### Values of defect formation energy and gap between filled and empty levels in sulfur vacancies

What follows is a table of defect formation energy and gap between filled and empty levels for 10 sulfur vacancies, computed with r2SCAN+D3(BJ) in GPAW 26.7.0.

| crystal | crystal structure | defect | defect formation energy (eV) | gap between filled and empty levels (eV) |
|---|---|---|---|---|
| HfSnS4 | P3m1 | S vacancy (site 1 of 4), cell of 23 atoms | 2.177 | 0.84 |
| Sn4SeS7 | Cm | S vacancy (site 3 of 7), cell of 23 atoms | 2.126 | 0.74 |
| W4SeS7 | Cm | S vacancy (site 5 of 7), cell of 23 atoms | 3.545 | 0.62 |
| Ga3InS4 | P3m1 | S vacancy (site 4 of 4), cell of 31 atoms | 3.592 | 0.62 |
| Mo4TeSe4S3 | Pm | S vacancy (site 3 of 3), cell of 23 atoms | 3.648 | 0.21 |
| Mo2Se3S | P3m1 | S vacancy, cell of 23 atoms | 3.662 | 0.07 |
| GeSnSe3S | P3m1 | S vacancy, cell of 23 atoms | 2.030 | 0.02 |
| Mo2TeS3 | P3m1 | S vacancy (site 3 of 3), cell of 23 atoms | 3.508 | 0.00 |
| Mo4Te3SeS4 | P3m1 | S vacancy (site 2 of 4), cell of 35 atoms | 3.699 | 0.00 |
| HfS2 | CdI2 type | S vacancy, cell of 26 atoms | 1.662 | 0.00 |

The defect formation energy does not follow the gap between filled and empty levels in any obvious way in this set.

All defects here are neutral. Their energies are for atoms exchanged with the pure elements.